# Crystals of three elements: shear modulus, Poisson's ratio, formation energy and longitudinal speed of sound

The table lists the shear modulus, Poisson's ratio, formation energy and longitudinal speed of sound of 15 crystals of three elements. All values were calculated with MACE-MPA-0 in MACE.

<table>
<tr><th>crystal</th><th>structure</th><th>shear modulus (GPa)</th><th>Poisson's ratio</th><th>formation energy (eV/atom)</th><th>longitudinal speed of sound (km/s)</th></tr>
<tr><td>Co5Si3Ge2</td><td>P2/m</td><td>41.80</td><td>0.403</td><td>-0.2735</td><td>5.7</td></tr>
<tr><td>Zn2HgO3</td><td>C2</td><td>28.20</td><td>0.381</td><td>-1.1216</td><td>4.5</td></tr>
<tr><td>ScRhSe</td><td>half-Heusler</td><td>32.54</td><td>0.376</td><td>-0.9904</td><td>5.0</td></tr>
<tr><td>V2Zn5Al</td><td>C222</td><td>35.31</td><td>0.349</td><td>0.0369</td><td>4.8</td></tr>
<tr><td>In2CdO4</td><td>spinel</td><td>43.63</td><td>0.344</td><td>-1.6100</td><td>5.2</td></tr>
<tr><td>CoW4P</td><td>P4/mcc</td><td>106.80</td><td>0.328</td><td>-0.0834</td><td>5.0</td></tr>
<tr><td>ReMoB2</td><td>I-4m2</td><td>162.64</td><td>0.324</td><td>-0.3356</td><td>7.1</td></tr>
<tr><td>Sc2CoPb</td><td>P4/mmm</td><td>30.78</td><td>0.317</td><td>-0.3392</td><td>3.9</td></tr>
<tr><td>WMo5C6</td><td>Amm2</td><td>163.58</td><td>0.314</td><td>-0.0909</td><td>7.8</td></tr>
<tr><td>TaSi2C3</td><td>P3m1</td><td>77.42</td><td>0.312</td><td>-0.0450</td><td>6.7</td></tr>
<tr><td>ScGa3O6</td><td>P-3m1</td><td>75.53</td><td>0.310</td><td>-2.3754</td><td>7.2</td></tr>
<tr><td>CoNi4Cu</td><td>Cm</td><td>82.31</td><td>0.307</td><td>0.0304</td><td>5.8</td></tr>
<tr><td>Zn4SeS3</td><td>P-43m</td><td>29.72</td><td>0.307</td><td>-0.7846</td><td>5.0</td></tr>
<tr><td>CrFeRh2</td><td>Pmmm</td><td>96.38</td><td>0.274</td><td>-0.0579</td><td>5.6</td></tr>
<tr><td>SnPb5Te6</td><td>C2/m</td><td>20.36</td><td>0.273</td><td>-0.4108</td><td>2.9</td></tr>
</table>

The shear modulus and the longitudinal speed of sound tend to rise together. A higher shear modulus mostly goes with a higher longitudinal speed of sound. One exception is CoW4P. It has a higher shear modulus than Co5Si3Ge2 (106.80 GPa against 41.80 GPa), but a lower longitudinal speed of sound (5.0 km/s against 5.7 km/s). The longitudinal speed of sound ranges from 2.9 km/s for SnPb5Te6 to 7.8 km/s for WMo5C6.